**Band gaps of crystals of two elements**

We calculate the band gaps of 13 crystals of two elements. We use G0W0@PBE and run the calculations in ABINIT. The table below shows the results. All structures are first relaxed with r2SCAN+D3(BJ). Only then do we compute the values. We list the mean atomic mass for comparison. It comes from the formula, not from the calculations.

| crystal | structure | band gap (eV) | mean atomic mass (u) |
|---|---|---|---|
| ZrSe2 | CdI2 type | 0.88 | 83.1 |
| HgTe | P3_221 | 0.94 | 164.1 |
| SnSe2 | P6_3mc | 1.02 | 92.2 |
| HgSe | P3_221 | 1.40 | 139.8 |
| WS2 | P6_3/mmc | 1.51 | 82.7 |
| InSe | C2/m | 1.59 | 96.9 |
| HgS | P3_221 | 2.25 | 116.3 |
| HgBr2 | P4_2/nmc | 2.38 | 120.1 |
| SiH | P-3m1 | 3.05 | 14.5 |
| H2S | P4_2nm | 6.90 | 11.4 |
| HBr | I4mm | 7.07 | 40.5 |
| HBr | Cmc2_1 | 7.17 | 40.5 |
| BeCl2 | CdI2 type | 8.20 | 26.6 |

The mean atomic mass and the band gap tend to move in opposite directions. A higher mean atomic mass usually goes with a smaller band gap. An exception is HgBr2 against ZrSe2: HgBr2 has the higher mean atomic mass of the two (120.1 u against 83.1 u), yet its band gap of 2.38 eV is larger than that of ZrSe2 (0.88 eV).